Elastic constant C12, c-axis thermal expansion coefficient at 300 K and entropy at 298 K of crystals of space group P-3m1: calculated values

We calculated the elastic constant C12, c-axis thermal expansion coefficient at 300 K and entropy at 298 K of 15 crystals of space group P-3m1 with PET-OMAD-S, running UPET, and the values are set out in the table below.

| crystal | C12 (GPa) | c-axis thermal expansion coefficient at 300 K (×10⁻⁶/K) | entropy at 298 K (J/(K·mol of atoms)) |
|---|---|---|---|
| SrMg2Sb2 | 25 | 32 | 38 |
| TiAl | 62 | 32 | 28 |
| CaZn2As2 | 38 | 29 | 36 |
| BaMg2Bi2 | 18 | 29 | 44 |
| Ga3Ni2 | 91 | 13 | 33 |
| In3Pd2 | 82 | 12 | 42 |
| Sc2GaN3 | 126 | 7 | 17 |
| Sc2AlN3 | 122 | 6 | 14 |
| YSc2N3 | 94 | 5 | 17 |
| TiTaN2 | 146 | 5 | 19 |
| CaCd2P2 | 46 | 5 | 35 |
| WMoC2 | 188 | 2 | 17 |
| VMoC2 | 147 | 2 | 15 |
| TaNbC2 | 117 | 1 | 19 |
| ZrTaN2 | 126 | -5 | 20 |

The highest elastic constant C12 in the table was that of WMoC2, 188 GPa, and the lowest was that of BaMg2Bi2, 18 GPa. The entropy at 298 K and the elastic constant C12 largely ran against each other: a higher entropy at 298 K usually came with a lower elastic constant C12. This did not hold for ZrTaN2 and YSc2N3. The entropy at 298 K of ZrTaN2 was higher (20 J/(K·mol of atoms) against 17 J/(K·mol of atoms)), while its elastic constant C12 was higher (126 GPa against 94 GPa). Splitting the table into the 3 crystals that contain carbon and the rest gave mean values of the elastic constant C12 of 151 GPa and 81 GPa, respectively.